**Point defects in crystals that contain molybdenum: calculated maximum shift of a host atom, defect formation energy and density of states near the Fermi level**

Using the unnamed code with r2SCAN+D3(BJ), the maximum shift of a host atom, defect formation energy and density of states near the Fermi level were calculated for 13 point defects in crystals that contain molybdenum, and the table below presents them side by side.

```json
[
  {"crystal": "NbMoS4", "crystal structure": "P-6m2", "defect": "Mo vacancy, −1.2% biaxial strain in the (0001) plane, cell of 23 atoms", "max. shift of a host atom (Å)": 0.1, "defect formation energy (eV)": 7.2, "DOS within 0.4 eV of the Fermi level (states/eV per atom)": 0.671},
  {"crystal": "TaWMo2S8", "crystal structure": "Imm2", "defect": "Mo vacancy, cell of 23 atoms", "max. shift of a host atom (Å)": 0.6, "defect formation energy (eV)": 6.5, "DOS within 0.4 eV of the Fermi level (states/eV per atom)": 0.356},
  {"crystal": "Ta2WMoS8", "crystal structure": "Cm", "defect": "Ta vacancy (site 1 of 2), cell of 23 atoms", "max. shift of a host atom (Å)": 0.7, "defect formation energy (eV)": 6.3, "DOS within 0.4 eV of the Fermi level (states/eV per atom)": 0.360},
  {"crystal": "ReMo3Se2S6", "crystal structure": "Cm", "defect": "Mo vacancy (site 2 of 3), cell of 23 atoms", "max. shift of a host atom (Å)": 0.5, "defect formation energy (eV)": 5.8, "DOS within 0.4 eV of the Fermi level (states/eV per atom)": 0.370},
  {"crystal": "NbW2MoS8", "crystal structure": "Pmm2", "defect": "S-on-W antisite (site 1 of 2), cell of 24 atoms", "max. shift of a host atom (Å)": 0.2, "defect formation energy (eV)": 4.9, "DOS within 0.4 eV of the Fermi level (states/eV per atom)": 0.147},
  {"crystal": "TiTaMo2S8", "crystal structure": "Pmm2", "defect": "S-on-Mo antisite (site 1 of 2), cell of 24 atoms", "max. shift of a host atom (Å)": 0.2, "defect formation energy (eV)": 4.5, "DOS within 0.4 eV of the Fermi level (states/eV per atom)": 0.428},
  {"crystal": "TaMoSeS3", "crystal structure": "P3m1", "defect": "Ta vacancy, cell of 23 atoms", "max. shift of a host atom (Å)": 0.5, "defect formation energy (eV)": 4.3, "DOS within 0.4 eV of the Fermi level (states/eV per atom)": 0.191},
  {"crystal": "NbWMo2S8", "crystal structure": "Cm", "defect": "S vacancy (site 3 of 8), cell of 23 atoms", "max. shift of a host atom (Å)": 0.0, "defect formation energy (eV)": 3.7, "DOS within 0.4 eV of the Fermi level (states/eV per atom)": 0.273},
  {"crystal": "ReMo3TeS7", "crystal structure": "P3m1", "defect": "S vacancy (site 6 of 7), cell of 35 atoms", "max. shift of a host atom (Å)": 0.1, "defect formation energy (eV)": 3.3, "DOS within 0.4 eV of the Fermi level (states/eV per atom)": 0.243},
  {"crystal": "Mo3B2", "crystal structure": "P4/mbm", "defect": "B interstitial, cell of 31 atoms", "max. shift of a host atom (Å)": 0.4, "defect formation energy (eV)": 3.1, "DOS within 0.4 eV of the Fermi level (states/eV per atom)": 0.486},
  {"crystal": "MoTe2", "crystal structure": "P2_1/m", "defect": "C interstitial, cell of 25 atoms", "max. shift of a host atom (Å)": 0.2, "defect formation energy (eV)": 2.3, "DOS within 0.4 eV of the Fermi level (states/eV per atom)": 0.294},
  {"crystal": "NbMoN2", "crystal structure": "P-6m2", "defect": "N vacancy, cell of 47 atoms", "max. shift of a host atom (Å)": 0.1, "defect formation energy (eV)": 0.5, "DOS within 0.4 eV of the Fermi level (states/eV per atom)": 0.412},
  {"crystal": "TaMo3S8", "crystal structure": "Pmm2", "defect": "O interstitial, cell of 25 atoms", "max. shift of a host atom (Å)": 0.3, "defect formation energy (eV)": -0.1, "DOS within 0.4 eV of the Fermi level (states/eV per atom)": 0.205}
]
```

Comparing the density of states near the Fermi level with the defect formation energy across the table, we find no consistent pattern connecting them.